Results for crystals that contain magnesium: density, mean nearest-neighbour distance and net spin moment per atom

The following table gives the density, mean nearest-neighbour distance and net spin moment per atom for 14 crystals that contain magnesium. The values are results of LDA calculations run in SIESTA 5.4.2. No calculation is involved in the mean atomic mass, which is fixed by the chemical formula.

```
crystal            density (g/cm³)  mean nearest-neighbour distance (Å)  net moment per atom (μB)  mean atomic mass (u)
MgCrO2 (R-3m)                5.124                                 2.06                      0.54                    27
MgMnO2 (R-3m)                4.721                                 2.12                      1.25                    28
MgNiO2 (R-3m)                5.418                                 2.06                      0.50                    29
MgCoO2 (R-3m)                5.371                                 2.06                      0.75                    29
MgCo3O4 (P4/mmm)             6.318                                 2.04                      0.89                    33
MgZn2CuO4 (P3m1)             5.196                                 1.94                      0.00                    35
MgCrPCl (R3m)                3.259                                 2.48                      1.00                    36
MgCr2S4 (spinel)             3.414                                 2.37                      0.86                    37
MgCd2NiO4 (P3m1)             5.879                                 2.00                      0.24                    46
MgCd2CoO4 (P3m1)             5.847                                 2.01                      0.38                    47
MgCrPBr (Pmm2)               3.295                                 2.41                      1.00                    47
MgCd3Cu2O6 (P31m)            6.050                                 1.99                      0.15                    49
MgMnTeSe (Pmm2)              4.249                                 2.57                      1.25                    71
MgMnTe2 (P3m1)               4.453                                 2.70                      1.25                    84
```

Taken as a group, the 3 crystals that contain manganese have a mean net spin moment per atom of 1.25 μB, against 0.57 μB for the rest of the table. In general, the mean nearest-neighbour distance is larger where the net spin moment per atom is larger. Against this tendency, MgMnO2 has a larger net spin moment per atom than MgCrPCl (1.25 μB and 1.00 μB) but a smaller mean nearest-neighbour distance (2.12 Å and 2.48 Å).